Crystals of space group R3m that contain tin and their density and formation energy

The density and formation energy of 7 crystals of space group R3m that contain tin were calculated with r2SCAN in the unnamed plane-wave code, and the results are collected in the following table.

```
crystal      density (g/cm³)  formation energy (eV/atom)
HgGeSnO                  7.1                       −0.20
ZnAu2Sn2Pb              10.3                       −0.10
Al4SnC2                  3.9                        0.05
SiGe5Sn2                 5.1                        0.08
Si3Sn                    3.6                        0.14
Hf2Si3Sn2C3              7.3                        0.25
Zr2Si3Sn2C3              5.2                        0.47
```

A comparison of the density and formation energy columns reveals no consistent trend. SiGe5Sn2 and Zr2Si3Sn2C3 have nearly the same density (5.1 g/cm³ and 5.2 g/cm³) but clearly different formation energies (0.08 eV/atom and 0.47 eV/atom). Among these crystals, ZnAu2Sn2Pb has the highest density (10.3 g/cm³) and Si3Sn the lowest density (3.6 g/cm³).